# Density of states near the Fermi level and defect formation energy for a set of point defects in crystals that contain yttrium

Below are 11 point defects in crystals that contain yttrium with their density of states near the Fermi level and defect formation energy, all computed with PBEsol using VASP.

```
crystal	crystal structure	defect	DOS within 0.4 eV of the Fermi level (states/eV per atom)	defect formation energy (eV)
YCI	–	C vacancy, sheet, cell of 23 atoms	0.24	0.37
YAs	rock salt	Y interstitial, cell of 33 atoms	0.21	3.85
Y3Si2F	P-4m2	F vacancy, cell of 23 atoms	0.72	4.75
YMo4N5	P4/mmm	N vacancy (4-fold site), cell of 29 atoms	0.62	2.82
YTiGe	P4/nmm	Y-on-Ti antisite, cell of 24 atoms	1.07	0.87
YAu	CsCl type	Au-on-Y antisite, cell of 32 atoms	0.65	-0.87
YSi2	P6/mmm	C interstitial, cell of 25 atoms	0.46	1.66
YTaBe2Si2	P-3m1	Be interstitial, cell of 25 atoms	0.26	2.28
YB2	P6/mmm	H interstitial, cell of 25 atoms	0.30	-0.09
YBi	rock salt	Bi vacancy, cell of 31 atoms	0.27	1.05
Y3Hf3CoHg2	Amm2	Y-on-Hg antisite, cell of 27 atoms	1.12	1.35
```

The defect formation energy ranges from −0.87 eV for the Au-on-Y antisite in YAu to 4.75 eV for the F vacancy in Y3Si2F. A plot of defect formation energy against density of states near the Fermi level for these crystals would show scatter rather than a trend. Crystals that contain silicon (3 in the table) average 2.90 eV in defect formation energy, while the others average 1.17 eV. The energies refer to neutral defects and to atoms taken from or returned to the pure elements.